## Table of lattice parameter c and band gap for crystals of space group R-3m that contain tellurium

I ran rVV10 calculations in Quantum ESPRESSO 7.5 for 7 crystals of space group R-3m that contain tellurium. The table gives their lattice parameter c and band gap.

```
crystal      c (Å)  band gap (eV)
Nb4Te3       44.88           0.00
PbBi2Te4     42.41           0.39
Bi2TeSe2     29.43           0.44
PbAs2Te2Se2  39.95           0.16
PbAs2Te2S2   39.42           0.33
Y4Te3        42.87           0.00
PbAs2Te2O2   36.67           0.47
```

Lattice parameter c and band gap mostly move in opposite directions. Where the lattice parameter c is larger, the band gap is usually smaller. Against this, PbBi2Te4 has a larger lattice parameter c than PbAs2Te2Se2 (42.41 Å against 39.95 Å). Its band gap, 0.39 eV, is larger than that of PbAs2Te2Se2, 0.16 eV. The lattice parameter c hardly differs between PbBi2Te4 and Y4Te3 (42.41 Å and 42.87 Å). The band gap does: 0.39 eV for PbBi2Te4, 0.00 eV for Y4Te3.